## Table of mean nearest-neighbour distance and interlayer binding energy, sheets that contain germanium

Below, 7 sheets that contain germanium with their mean nearest-neighbour distance and interlayer binding energy, each value calculated at the LDA level in CP2K 2026.2.

\begin{tabular}{lrrr}
\hline
crystal & form & mean nearest-neighbour distance (Å) & binding energy of the two layers (J/m²) \\
\hline
Sc2GeTe2Se2 & parallel, Se over Ge & 2.68 & 0.2060 \\
Al2GeI2 & turned 180°, I over Al & 2.72 & 0.1469 \\
GeBi2Te4 & turned 180°, Te over Te & 2.99 & 0.1032 \\
GeSb2Se4 & parallel, Se over Sb & 2.75 & 0.2208 \\
GeSb2S4 & turned 180°, S over Sb & 2.63 & 0.2900 \\
GeIBr & turned 180°, I over Br & 2.85 & 0.0747 \\
ScGe2SbSe5 & parallel, Se over a deeper Se & 2.71 & 0.2187 \\
\hline
\end{tabular}

Interlayer binding energy ranges from 0.0747 J/m² for GeIBr to 0.2900 J/m² for GeSb2S4. Sorting by interlayer binding energy roughly reverses the order by mean nearest-neighbour distance, with a higher interlayer binding energy usually meaning a smaller mean nearest-neighbour distance. The tendency breaks for GeSb2Se4 and Sc2GeTe2Se2. Although the interlayer binding energy of GeSb2Se4 (0.2208 J/m²) is higher than that of Sc2GeTe2Se2 (0.2060 J/m²), the mean nearest-neighbour distance of GeSb2Se4 (2.75 Å) is larger than that of Sc2GeTe2Se2 (2.68 Å). The 3 crystals that contain antimony have a mean interlayer binding energy of 0.2432 J/m², the rest a mean of 0.1327 J/m².